## Calculated maximum shift of a host atom and defect formation energy for point defects in crystals that contain aluminium

Below are the maximum shift of a host atom and defect formation energy of 11 point defects in crystals that contain aluminium. Every value was computed with PET-OMat-S+D3(BJ) using UPET.

| crystal | crystal structure | defect | max. shift of a host atom (Å) | defect formation energy (eV) |
|---|---|---|---|---|
| TiAlIrRu | P4mm | Ru-on-Ir antisite, cell of 32 atoms | 0.019 | 0.3 |
| ScAl3O6 | P-3m1 | Sc-on-Al antisite (5-fold site), cell of 40 atoms | 0.130 | −0.1 |
| AlGaIn2O6 | P-6m2 | Ga-on-In antisite, cell of 30 atoms | 0.131 | −0.3 |
| AlGa2InAs4 | R3m | Ga interstitial, cell of 33 atoms | 0.212 | 2.1 |
| Al3GaBiSb3 | Pmm2 | Sb-on-Ga antisite, cell of 32 atoms | 0.267 | 1.6 |
| Al3GaB2N6 | Cm | Ga-on-B antisite (site 1 of 2), cell of 36 atoms | 0.276 | 0.8 |
| NaAlSi2O6 | C2/c | Al vacancy, cell of 39 atoms | 0.277 | 13.3 |
| Al2GaB3N6 | Cm | N vacancy (next to 2 Al and 2 B), cell of 35 atoms | 0.308 | 3.5 |
| Al3Ga2InN6 | Cm | Al vacancy (site 2 of 3), cell of 35 atoms | 0.316 | 9.5 |
| AlGaIn4Sb6 | Pm | Sb-on-In antisite (site 4 of 4), cell of 24 atoms | 0.471 | 1.2 |
| AlGaInP3 | Imm2 | In vacancy, cell of 29 atoms | 0.484 | 3.8 |

Broadly speaking, crystals whose maximum shift of a host atom is larger mostly have a higher defect formation energy too. One exception is the Sb-on-In antisite in AlGaIn4Sb6 against the Al vacancy in NaAlSi2O6: the Sb-on-In antisite in AlGaIn4Sb6 has the larger maximum shift of a host atom (0.471 Å against 0.277 Å), yet its defect formation energy is lower, at 1.2 eV compared with 13.3 eV. The Ga-on-B antisite in Al3GaB2N6 and the Al vacancy in NaAlSi2O6 have almost the same maximum shift of a host atom (0.276 Å and 0.277 Å), but their defect formation energy differs clearly: 0.8 eV against 13.3 eV. These are neutral defects. Their energies assume that atoms are exchanged with the pure elements.